**Values of band gaps for crystals of space group I-4m2 that contain phosphorus**

Calculations with HSE06 in VASP gave band gaps for 9 crystals of space group I-4m2 that contain phosphorus. The table collects the results. These calculations start from structures relaxed with r2SCAN. Mean atomic masses come from the chemical formula alone.

| crystal | band gap (eV) | mean atomic mass (u) |
|---|---|---|
| Al3Ga2P5 | 2.30 | 38 |
| Ga3In2P5 | 1.94 | 59 |
| Al2BP3 | 1.67 | 26 |
| Ga2InAsP2 | 1.61 | 65 |
| B7P2N5 | 1.58 | 15 |
| Ga2BP3 | 1.45 | 41 |
| AlIn2Sb2P | 0.89 | 89 |
| In3BiP2 | 0.00 | 103 |
| AlIn2Bi2P | 0.00 | 118 |

A higher mean atomic mass mostly goes with a smaller band gap. This is a tendency, not a strict rule. Compare Ga3In2P5 with B7P2N5. The mean atomic mass of Ga3In2P5 is higher: 59 u against 15 u. The band gap of Ga3In2P5 is larger: 1.94 eV against 1.58 eV. Another departure from the tendency involves Ga2InAsP2 and Ga2BP3. Of the two, Ga2InAsP2 has the higher mean atomic mass (65 u versus 41 u). Its band gap is larger, however, with 1.61 eV versus 1.45 eV for Ga2BP3. Whether these crystals can all be made is not shown by such calculations. Some are purely hypothetical.